### Crystals of space group R-3 that contain oxygen: Debye temperature, longitudinal speed of sound and elastic constant C13

Below are 9 crystals of space group R-3 that contain oxygen. For each one the table gives the Debye temperature, longitudinal speed of sound and elastic constant C13, as calculated with MACE-MPA-0 in MACE 0.3.16.

| crystal | elastic Debye temperature (K) | longitudinal speed of sound (km/s) | C13 (GPa) |
|---|---|---|---|
| TaSn2BiO6 | 215.7 | 3.60 | 37.34 |
| BaTiAl2O6 | 456.0 | 6.37 | 38.81 |
| La2TiSnO6 | 271.9 | 4.62 | 47.45 |
| La2AlBiO6 | 313.4 | 4.96 | 69.80 |
| La2CdSiO6 | 347.0 | 5.33 | 87.56 |
| HfZnO3 | 258.2 | 4.78 | 89.87 |
| YAlO3 | 566.6 | 7.47 | 95.32 |
| ZrCoO3 | 473.8 | 6.56 | 102.06 |
| Al6WO12 | 721.3 | 8.36 | 160.36 |

For elastic constant C13, the extremes are Al6WO12 (160.36 GPa), with the highest value, and TaSn2BiO6 (37.34 GPa), with the lowest value. Crystals with a higher elastic constant C13 tend to have a higher longitudinal speed of sound as well, though there are exceptions. Exceptions exist. For HfZnO3, the elastic constant C13 is 89.87 GPa and the longitudinal speed of sound 4.78 km/s, for BaTiAl2O6 they are 38.81 GPa and 6.37 km/s, so the elastic constant C13 of HfZnO3 is higher while its longitudinal speed of sound is lower.